Density of states near the Fermi level and work function of films that contain iridium

The table lists the density of states near the Fermi level and work function of 15 films that contain iridium. All values were calculated with PBE in GPAW. The structures come from an earlier relaxation with PBEsol.

| crystal | crystal structure | film | DOS within 0.2 eV of the Fermi level (states/eV per atom) | work function (eV) |
|---|---|---|---|---|
| LaIrSi3(100) | I4mm | 8.5 Å | 0.5 | 4.03 |
| CuIr(11-20) | WC type | 8.0 Å | 1.1 | 4.60 |
| IrTe2(100) | C2/m | 10.0 Å | 0.5 | 4.67 |
| CoIr2(100) | Immm | 4.0 Å | 1.6 | 4.72 |
| V2PtIr(110) | – | 8 Å, Pt at the surface | 1.3 | 4.76 |
| Ni3IrSi4(001) | – | 9 Å, Ir at the surface | 0.4 | 4.80 |
| IrSi(001) | Pnma | 12.6 Å | 0.4 | 4.80 |
| CoIrSi4(11-20) | R-3m | 7.7 Å | 0.5 | 4.87 |
| IrS2(001) | Pa-3 | 5.7 Å | 0.9 | 5.00 |
| AlIr(110) | CsCl type | 12.7 Å | 0.3 | 5.01 |
| Co2PtIr(001) | – | 9 Å, Pt at the surface | 1.5 | 5.14 |
| Ir2Ru3(111) | – | 11 Å, Ir at the surface | 1.1 | 5.34 |
| CoIr(0001) | – | 8 Å, Ir at the surface | 1.1 | 5.37 |
| Pt2Ir3(001) | – | 10 Å, Pt at the surface | 1.2 | 5.47 |
| IrMoO5(110) | Amm2 | 6.8 Å | 0.3 | 6.38 |

The work function alone does not settle the density of states near the Fermi level. CoIr2(100) and Ni3IrSi4(001) are close in work function (4.72 eV, 4.80 eV) yet differ clearly in density of states near the Fermi level (1.6 states/eV per atom, 0.4 states/eV per atom). Sorted by work function, the crystals show no orderly pattern in their densities of states near the Fermi level. Taken as a group, the 3 crystals that contain platinum have a mean density of states near the Fermi level of 1.3 states/eV per atom. The remaining crystals have a mean of 0.7 states/eV per atom.